Using GPAW 26.7.0 with HSE06@PBE, the electron affinity, ionisation energy and band gap were calculated for 14 single layers, and the results are gathered in the table. The geometries were taken from an earlier relaxation carried out with PBE+D3(BJ).

\begin{tabular}{lrrr}
\hline
crystal & electron affinity (eV) & ionisation energy (eV) & band gap (eV) \\
\hline
WSe2 & 3.10 & 5.286 & 2.186 \\
GeP & 3.61 & 5.961 & 2.348 \\
SiP & 3.58 & 6.153 & 2.574 \\
GeAsSe & 3.45 & 6.186 & 2.741 \\
Bi2TeSe2 & 4.49 & 6.198 & 1.706 \\
Bi2Se3 & 4.80 & 6.259 & 1.459 \\
HfS3 & 4.44 & 6.468 & 2.033 \\
PbI2 & 3.53 & 6.791 & 3.261 \\
HfBrN & 3.45 & 6.810 & 3.364 \\
HgSbS3 & 4.67 & 6.845 & 2.173 \\
CaHBr & 1.89 & 7.449 & 5.556 \\
AlBr3 & 2.61 & 7.801 & 5.194 \\
ZrHfO4 & 2.63 & 9.063 & 6.430 \\
AsPO4 & 3.89 & 10.032 & 6.146 \\
\hline
\end{tabular}

Among these crystals, AsPO4 has the highest ionisation energy at 10.032 eV, while WSe2 has the lowest at 5.286 eV. Looking down the table, the crystals with a larger band gap mostly show a higher ionisation energy as well. Still, there are departures from the trend, such as WSe2 and Bi2Se3. Here WSe2 has the larger band gap, at 2.186 eV against 1.459 eV, while its ionisation energy is lower, at 5.286 eV against 6.259 eV. The tendency fails for SiP and HfS3 too. Here SiP is the one with the larger band gap, 2.574 eV as opposed to 2.033 eV, while its ionisation energy is lower than that of HfS3 (6.153 eV and 6.468 eV). Taken as a group, the 4 crystals that contain selenium show a mean ionisation energy of 5.982 eV. For the remaining crystals the mean is 7.337 eV.